We calculated mean nearest-neighbour distance and surface energy for 11 films that contain lanthanum. The method was SevenNet-l3i5 and the program was SevenNet. The results are collected in the table below.

```
crystal           crystal structure    film  mean nearest-neighbour distance (Å)  surface energy (J/m²)
LaRu2Si2(101)                I4/mmm  11.7 Å                                 2.51                  1.908
LaLuY2O6(11-20)                P3m1   5.5 Å                                 2.18                  1.182
LaBO3(010)                     Pnma   7.6 Å                                 1.58                  1.102
LaFeSi(100)                  P4/nmm   8.1 Å                                 2.43                  1.034
LaNi2P2(100)                 I4/mmm   5.9 Å                                 2.37                  1.008
La2ScAlO6(11-20)                R-3  11.2 Å                                 2.02                  0.991
LaScO3(100)                    Pnma  11.5 Å                                 2.13                  0.987
LaTiO3(001)                    Pnma  11.0 Å                                 2.05                  0.883
La2CdCu2(100)                  Cmmm   6.5 Å                                 2.80                  0.632
La2TeO2(101)                 I4/mmm   3.9 Å                                 2.44                  0.574
LaInCu2O4(010)                 C2/m   7.3 Å                                 1.92                  0.562
```

LaRu2Si2(101) has the highest surface energy in the table, 1.908 J/m². At the other end, LaInCu2O4(010) has the lowest surface energy, 0.562 J/m². The surface energy and the mean nearest-neighbour distance show no clear relation in this table.